Table of mean nearest-neighbour distance and density for crystals of space group P-6

Calculations with PBEsol in VASP give the mean nearest-neighbour distance and density of the 12 crystals of space group P-6 shown in the table. The mean atomic mass follows from the formula alone and is not computed.

```
crystal      mean nearest-neighbour distance (Å)  mean atomic mass (u)  density (g/cm³)
ZrHf2W3N6                                  2.058                  90.3             13.0
HfMoN2                                     2.052                  75.6             11.0
Ta2Nb2VMoN6                                2.052                  64.9             10.0
TiTaNbN3                                   2.063                  60.6              9.3
Lu2Ni12P7                                  2.260                  60.5              8.5
Ni4SiGe                                    2.335                  55.9              8.3
Ti2Co2SiGe                                 2.396                  52.4              6.7
Hf3Si3N8                                   1.826                  52.3              6.5
SmLuCl6                                    2.774                  67.3              4.8
LaYBr3Cl3                                  2.911                  71.7              4.5
Zr3Si3N8                                   1.833                  33.6              4.1
Ti3Si3N8                                   1.789                  24.3              3.3
```

Of all entries, ZrHf2W3N6 has the highest density (13.0 g/cm³) and Ti3Si3N8 the lowest (3.3 g/cm³). A higher density mostly goes with a higher mean atomic mass in this table. Compare Lu2Ni12P7 and LaYBr3Cl3: the density is 8.5 g/cm³ for Lu2Ni12P7 and 4.5 g/cm³ for LaYBr3Cl3, so Lu2Ni12P7 has the higher density. Its mean atomic mass, however, is lower: 60.5 u against 71.7 u. The volume per atom of LaYBr3Cl3 is 26.28 Å³, that of Lu2Ni12P7 is 11.82 Å³. This difference outweighs the heavier atoms of LaYBr3Cl3, and so LaYBr3Cl3 is less dense than Lu2Ni12P7. Another counterexample follows from the values for Ni4SiGe and SmLuCl6. The density is 8.3 g/cm³ for Ni4SiGe and 4.8 g/cm³ for SmLuCl6, and the mean atomic mass is 55.9 u for Ni4SiGe and 67.3 u for SmLuCl6, so Ni4SiGe has the higher density but its mean atomic mass is lower. Density equals the mean atomic mass divided by the volume per atom. For SmLuCl6 the volume per atom is 23.10 Å³, for Ni4SiGe it is 11.14 Å³. The larger volume of SmLuCl6 more than offsets its heavier atoms, which makes SmLuCl6 the less dense crystal. In the series Ti3Si3N8 3.3 g/cm³, Zr3Si3N8 4.1 g/cm³, Hf3Si3N8 6.5 g/cm³, one element moves down a group of the periodic table, and the density rises at each step. The 3 crystals that contain hafnium have a mean density of 10.2 g/cm³. The others have a mean of 6.6 g/cm³.